Listed here are the outward shift of the neighbours, defect formation energy and maximum shift of a host atom of 16 silver vacancies in crystals that contain silver. Each value was computed with MACE-MPA-0 in MACE.

```json
[
  {"crystal": "Cu3AgBr4", "crystal structure": "P-42m", "defect": "Ag vacancy, −2% biaxial strain in the (001) plane, cell of 31 atoms", "mean outward shift of neighbours (Å)": -0.160, "defect formation energy (eV)": -0.611, "max. shift of a host atom (Å)": 0.2},
  {"crystal": "Ag2O", "crystal structure": "Pn-3m", "defect": "Ag vacancy, cell of 23 atoms", "mean outward shift of neighbours (Å)": -0.252, "defect formation energy (eV)": 0.000, "max. shift of a host atom (Å)": 0.3},
  {"crystal": "Al4Ni2AgRu", "crystal structure": "P4/mmm", "defect": "Ag vacancy, cell of 31 atoms", "mean outward shift of neighbours (Å)": -0.135, "defect formation energy (eV)": 0.048, "max. shift of a host atom (Å)": 0.1},
  {"crystal": "Zr3Ag4Ge2", "crystal structure": "P-62m", "defect": "Ag vacancy (9-fold site), cell of 26 atoms", "mean outward shift of neighbours (Å)": -0.220, "defect formation energy (eV)": 0.151, "max. shift of a host atom (Å)": 0.5},
  {"crystal": "Ni2CuAg3Sn2", "crystal structure": "Amm2", "defect": "Ag vacancy (next to 4 Ag, 4 Ni and 4 Sn), cell of 31 atoms", "mean outward shift of neighbours (Å)": -0.065, "defect formation energy (eV)": 0.208, "max. shift of a host atom (Å)": 0.3},
  {"crystal": "Al2CuAg", "crystal structure": "P2/m", "defect": "Ag vacancy, cell of 31 atoms", "mean outward shift of neighbours (Å)": -0.057, "defect formation energy (eV)": 0.497, "max. shift of a host atom (Å)": 0.1},
  {"crystal": "AlAg", "crystal structure": "WC type", "defect": "Ag vacancy, +0.8% biaxial strain in the (0001) plane, cell of 35 atoms", "mean outward shift of neighbours (Å)": -0.060, "defect formation energy (eV)": 0.547, "max. shift of a host atom (Å)": 0.1},
  {"crystal": "MgAlAg2", "crystal structure": "Heusler", "defect": "Ag vacancy, cell of 31 atoms", "mean outward shift of neighbours (Å)": -0.100, "defect formation energy (eV)": 0.581, "max. shift of a host atom (Å)": 0.2},
  {"crystal": "AgW3", "crystal structure": "P2/m", "defect": "Ag vacancy, cell of 23 atoms", "mean outward shift of neighbours (Å)": -0.064, "defect formation energy (eV)": 0.584, "max. shift of a host atom (Å)": 0.2},
  {"crystal": "AgO", "crystal structure": "P4_2/mmc", "defect": "Ag vacancy, cell of 31 atoms", "mean outward shift of neighbours (Å)": 0.176, "defect formation energy (eV)": 0.598, "max. shift of a host atom (Å)": 0.2},
  {"crystal": "Al2CoAg", "crystal structure": "P4/mmm", "defect": "Ag vacancy, cell of 31 atoms", "mean outward shift of neighbours (Å)": -0.054, "defect formation energy (eV)": 0.603, "max. shift of a host atom (Å)": 0.1},
  {"crystal": "AgGaS2", "crystal structure": "I-42d", "defect": "Ag vacancy, cell of 31 atoms", "mean outward shift of neighbours (Å)": -0.115, "defect formation energy (eV)": 0.670, "max. shift of a host atom (Å)": 0.1},
  {"crystal": "LiAg2", "crystal structure": "CdI2 type", "defect": "Ag vacancy, cell of 26 atoms", "mean outward shift of neighbours (Å)": -0.025, "defect formation energy (eV)": 0.675, "max. shift of a host atom (Å)": 0.0},
  {"crystal": "NaAg2", "crystal structure": "cubic Laves", "defect": "Ag vacancy, cell of 23 atoms", "mean outward shift of neighbours (Å)": -0.011, "defect formation energy (eV)": 0.731, "max. shift of a host atom (Å)": 0.0},
  {"crystal": "KAgMo2C2", "crystal structure": "P-6m2", "defect": "Ag vacancy, cell of 23 atoms", "mean outward shift of neighbours (Å)": 0.012, "defect formation energy (eV)": 0.785, "max. shift of a host atom (Å)": 0.0},
  {"crystal": "Ag2GeO3", "crystal structure": "Pmmn", "defect": "Ag vacancy, cell of 23 atoms", "mean outward shift of neighbours (Å)": 0.090, "defect formation energy (eV)": 0.814, "max. shift of a host atom (Å)": 0.1}
]
```

The defect formation energy is highest for the Ag vacancy in Ag2GeO3 (0.814 eV) and lowest for the Ag vacancy in Cu3AgBr4 (-0.611 eV). Crystals with a larger outward shift of the neighbours mostly have a higher defect formation energy too. Not every pair fits. For the Ag vacancy in Al2CuAg the outward shift of the neighbours is -0.057 Å, for the Ag vacancy in AgGaS2 it is -0.115 Å, so the Ag vacancy in Al2CuAg has the larger outward shift of the neighbours. Its defect formation energy, 0.497 eV, is still lower than that of the Ag vacancy in AgGaS2, 0.670 eV. The Ag vacancy in AgO and the Ag vacancy in LiAg2 likewise do not follow the tendency. With 0.176 Å, the outward shift of the neighbours of the Ag vacancy in AgO is larger than the -0.025 Å of the Ag vacancy in LiAg2. Its defect formation energy of 0.598 eV is nonetheless lower than 0.675 eV. Averaged over the 3 crystals that contain copper, the defect formation energy is 0.031 eV. For the others it is 0.522 eV.